Calculated distance to the site's neighbours and density of states near the Fermi level for point defects in crystals that contain molybdenum

Below are 13 point defects in crystals that contain molybdenum. For each one, the table shows the distance to the site's neighbours and density of states near the Fermi level that come out of our PBE calculations in VASP 6.6.1.

```
crystal  crystal structure                                          defect  mean distance to neighbours (Å)  DOS within 0.4 eV of the Fermi level (states/eV per atom)
CuIrMo6             P4/mmm                                         16.7% W                           2.7986                                                      0.833
TiTaMo6             P4/mmm                      Mg-doped, cell of 32 atoms                           2.7798                                                      0.719
TiMoN                I-4m2  25% C, +0.8% biaxial strain in the (001) plane                           2.1091                                                      0.696
ZrHfMo4              F-43m                                          25% Cr                           2.6280                                                      0.693
Mo                     bcc                       W-doped, cell of 32 atoms                           2.7416                                                      0.652
Ta2W2Mo               I4mm   10% Nb, +3% biaxial strain in the (001) plane                           3.0222                                                      0.590
MoSiC2              P6_3mc                                           25% N                           1.9480                                                      0.512
TiMoCS               P-6m2                                           25% P                           2.5354                                                      0.499
TaMoSe4                  –                                   25% Bi, sheet                           2.8493                                                      0.399
NbMoS4                   –                                   25% Bi, sheet                           2.7042                                                      0.358
NiMoP2            P6_3/mmc                       W-doped, cell of 32 atoms                           2.5534                                                      0.341
WMo7N8               P-6m2                                        14.3% Bi                           2.7927                                                      0.336
TaMoN2               P-3m1                                           25% C                           2.2133                                                      0.329
```

Ta2W2Mo with 10% Nb has the largest distance to the site's neighbours in the table, 3.0222 Å, and MoSiC2 with 25% N has the smallest, 1.9480 Å. Sorting by distance to the site's neighbours doesn't sort the crystals by density of states near the Fermi level in any clear way.